Using VASP 6.6.1 at the PBE level, we obtain the mean nearest-neighbour distance and formation energy of 8 crystals of space group P6_3/mmc, listed in the table.

\begin{tabular}{lrr}
\hline
crystal & mean nearest-neighbour distance (Å) & formation energy (eV/atom) \\
\hline
TiRuSn & 2.6947 & -0.336 \\
Sc2Al & 2.9129 & -0.352 \\
BaNaPdH3 & 2.0585 & -0.410 \\
CoPtSi & 2.4305 & -0.412 \\
SrIn2As2 & 2.8384 & -0.615 \\
La2Al2I & 3.0000 & -0.851 \\
LiAlO2 & 1.8084 & -2.532 \\
CaClF & 2.5444 & -3.113 \\
\hline
\end{tabular}

In this table the formation energy and the mean nearest-neighbour distance show no clear relation. The formation energy is highest for TiRuSn, at −0.336 eV/atom, and lowest for CaClF, at −3.113 eV/atom.